### Table of density and mean nearest-neighbour distance for crystals of space group Amm2 that contain ruthenium

The density and mean nearest-neighbour distance listed here for 7 crystals of space group Amm2 that contain ruthenium are calculated values (r2SCAN, VASP). Such calculations cannot tell whether all of these crystals can be prepared. Some of them are known only on paper.

| crystal | density (g/cm³) | mean nearest-neighbour distance (Å) |
|---|---|---|
| Ti2Ru3MoSi3 | 7.554 | 2.476 |
| Al3NiCuRu | 6.659 | 2.519 |
| Hf2Ru3MoSi3 | 10.375 | 2.521 |
| Zr2Ru3MoSi3 | 8.082 | 2.528 |
| NbAlRu | 7.895 | 2.612 |
| RhRu7 | 12.397 | 2.634 |
| Ir5Ru3 | 18.710 | 2.682 |

No crystal in the table exceeds Ir5Ru3 in mean nearest-neighbour distance (2.682 Å), and none falls below Ti2Ru3MoSi3 (2.476 Å). A higher density generally goes with a larger mean nearest-neighbour distance here, though not in every case. An exception: Hf2Ru3MoSi3 has a higher density than NbAlRu (10.375 g/cm³ against 7.895 g/cm³), yet its mean nearest-neighbour distance is smaller (2.521 Å against 2.612 Å). Down the group, the mean nearest-neighbour distance shows no steady trend: Ti2Ru3MoSi3 2.476 Å, Zr2Ru3MoSi3 2.528 Å, Hf2Ru3MoSi3 2.521 Å.